Here we collect surface energy and mean nearest-neighbour distance of 13 films that contain gold, each value calculated with PET-OMAD-S using UPET.

```
crystal          crystal structure    film  surface energy (J/m²)  mean nearest-neighbour distance (Å)
VZn2Au(110)                 P4/mmm   7.7 Å                   1.55                               2.6222
CuAu3(110)                  P4/mmm   6.1 Å                   1.33                               2.6804
Ag2Au3(001)                   Immm   7.2 Å                   1.21                               2.7896
AgAu2(010)                    Immm  10.2 Å                   1.18                               2.8380
InAu3(100)                  I4/mmm   4.1 Å                   0.99                               2.8327
LaAu2(10-11)                P6/mmm  13.5 Å                   0.72                               2.8946
CuAuSn2(11-20)                P312   3.7 Å                   0.66                               2.6181
In3Au2Sn(11-20)                R3m   4.6 Å                   0.63                               2.8200
Li3AuS2(010)                  Ibam   5.6 Å                   0.61                               2.3655
AgAu2Sn(001)                  Cmcm   7.4 Å                   0.61                               2.8591
LiAuSn2(10-10)               P-3m1   3.7 Å                   0.57                               2.6896
Ca6MgAu(100)                  C2/m  11.8 Å                   0.32                               2.9518
K3AuGe4(100)                  Pmmn  13.1 Å                   0.30                               2.7980
```

We find no clear link between the surface energy and the mean nearest-neighbour distance for these crystals. The surface energy spans from 0.30 J/m² for K3AuGe4(100) to 1.55 J/m² for VZn2Au(110).